**Young's modulus and bulk modulus for a set of crystals of space group C2/m**

This section reports the Young's modulus and bulk modulus of 18 crystals of space group C2/m. The values were computed at the MACE-MPA-0 level using MACE 0.3.16.

```
crystal     Young's modulus (GPa)  bulk modulus (GPa)
HfVSn2S8                       58                42.4
Nb2Mo4N3                      193               270.2
Sc3Al2GaN6                    318               207.2
Ni12Pd2Pt                     231               206.4
HfRuSn2O6                     154               174.2
CoNiB2                        297               254.3
HfMo3N4                       372               331.1
ThBaTe4                        33                35.7
Ti5NbN6                       376               255.8
Sb4PClO4                       35                29.4
NaLaSn2O6                      68                47.2
TiO2                          159               167.0
W3Mo4                         347               335.3
Y4PIO4                         95                81.3
Ti3AlN4                       374               244.2
TaWSi2Ge2                     325               190.2
Ga2Ni3Sb2                      76                72.6
Lu2Si2O7                      184               153.9
```

A higher Young's modulus usually goes together with a higher bulk modulus in this table. TaWSi2Ge2 and Nb2Mo4N3 run against this tendency. TaWSi2Ge2 has the higher Young's modulus (325 GPa against 193 GPa), yet its bulk modulus is lower (190.2 GPa against 270.2 GPa). A mean Young's modulus of 327 GPa is found for the 5 crystals that contain nitrogen. The rest of the table gives a mean of 159 GPa. The Young's modulus ranges from 33 GPa for ThBaTe4 to 376 GPa for Ti5NbN6.